Calculated values of the maximum gap near the Fermi level and maximum atomic spin moment are reported for 12 point defects in crystals that contain molybdenum. GPAW was used throughout, with PBEsol as the method.

```
crystal     crystal structure                              defect  max. gap near the Fermi level (eV)  max. spin moment of an atom (μB)
WMoS4                       –                     16.7% In, sheet                               0.776                              0.20
MoS2                        –                     12.5% Sb, sheet                               1.263                              0.12
Zn3MoN4                Pmn2_1           O-doped, cell of 32 atoms                               2.044                              0.30
MoO3                        –                      4.17% P, sheet                               0.633                              0.28
MoTeS                       –                      14.3% P, sheet                               0.745                              0.13
MoSe2                       –   Fe-doped, sheet, cell of 36 atoms                               0.435                              1.28
W2Mo2Se3S5                  –                      11.1% I, sheet                               1.232                              0.47
Rb4MoS4                 P-43m  S-on-Mo antisite, cell of 36 atoms                               0.517                              0.94
W2MoSe2S4                   –                       25% Fe, sheet                               0.504                              1.73
WMoTe2S2                    –                      16.7% V, sheet                               0.888                              0.36
W3MoO12                    P4                             4.17% N                               0.213                              0.22
WMoO6                    P4/n         W vacancy, cell of 31 atoms                               0.228                              0.23
```

No clear relation between the maximum atomic spin moment and the maximum gap near the Fermi level is apparent in this table. Among the crystals considered, W2MoSe2S4 with 25% Fe has the largest maximum atomic spin moment, at 1.73 μB, while the smallest maximum atomic spin moment, 0.12 μB, is obtained for MoS2 with 12.5% Sb. For the 3 crystals that contain selenium, the maximum atomic spin moment averages 1.16 μB, against 0.31 μB for all other entries.